We calculate the volume per atom and density of 11 crystals of space group P6/mmm with BLYP+D3(BJ), using VASP, and collect the results below. The calculations do not produce the mean atomic mass. The formula determines it.

| crystal | volume per atom (Å³) | density (g/cm³) | mean atomic mass (u) |
|---|---|---|---|
| HfB2 | 9.69 | 11.4 | 66.7 |
| YbRu3B2 | 12.92 | 10.7 | 83.0 |
| Mo | 16.31 | 9.8 | 96.0 |
| YbSi2 | 17.75 | 7.1 | 76.4 |
| Cu2Te | 19.93 | 7.1 | 84.9 |
| ZrB2 | 9.98 | 6.3 | 37.6 |
| Ge | 19.35 | 6.2 | 72.6 |
| Ti | 15.35 | 5.2 | 47.9 |
| TiB2 | 8.19 | 4.7 | 23.2 |
| MgB2 | 9.03 | 2.8 | 15.3 |
| C | 9.11 | 2.2 | 12.0 |

Crystals with a higher mean atomic mass mostly have a higher density as well. Cu2Te and HfB2 go the other way. Cu2Te has the higher mean atomic mass, 84.9 u against 66.7 u, and still its density is lower, 7.1 g/cm³ against 11.4 g/cm³. Density is mean atomic mass divided by volume per atom. For Cu2Te the volume per atom is 19.93 Å³, against 9.69 Å³ for HfB2, and this is enough to make Cu2Te the less dense crystal although its atoms are heavier. At 11.4 g/cm³, the density of HfB2 is the highest in the set. C has the lowest, 2.2 g/cm³.